# Survey of electron affinity, ionisation energy and minimum direct gap across films that contain indium

Calculations with PBEsol in PySCF give the electron affinity, ionisation energy and minimum direct gap of 7 films that contain indium. The table collects the results. The crystal structures had been relaxed beforehand with PBE.

```
crystal             crystal structure                    film  electron affinity (eV)  ionisation energy (eV)  minimum direct gap (eV)
In2CdSe4(101)                   I-42m                  10.6 Å                     4.8                     5.8                      0.9
InSb(110)                 zinc blende                   7.0 Å                     4.3                     4.6                      0.8
In3SbAsP(100)                       –  9 Å, As at the surface                     4.2                     4.7                      0.5
In6BiSb2AsP2(100)                   –  9 Å, Bi at the surface                     4.1                     4.2                      0.2
In2AsP(100)                    Pmn2_1                   8.6 Å                     4.0                     5.0                      1.0
AlIn4Sb3As2(11-20)                R3m                   9.0 Å                     4.0                     4.8                      0.8
InAlSb2(11-20)                    R3m                   4.5 Å                     3.8                     5.0                      1.3
```

The minimum direct gap reaches its maximum for InAlSb2(11-20) and its minimum for In6BiSb2AsP2(100). The two values are 1.3 eV and 0.2 eV. A trend is visible. Crystals with a larger minimum direct gap mostly show a higher ionisation energy. Not every pair follows this. InAlSb2(11-20) has a minimum direct gap of 1.3 eV, and In2CdSe4(101) one of 0.9 eV. The ionisation energy of InAlSb2(11-20) is lower, however, at 5.0 eV compared with 5.8 eV. Of the crystals listed, 3 contain phosphorus. Their mean minimum direct gap is 0.6 eV. The mean for the remainder is 1.0 eV.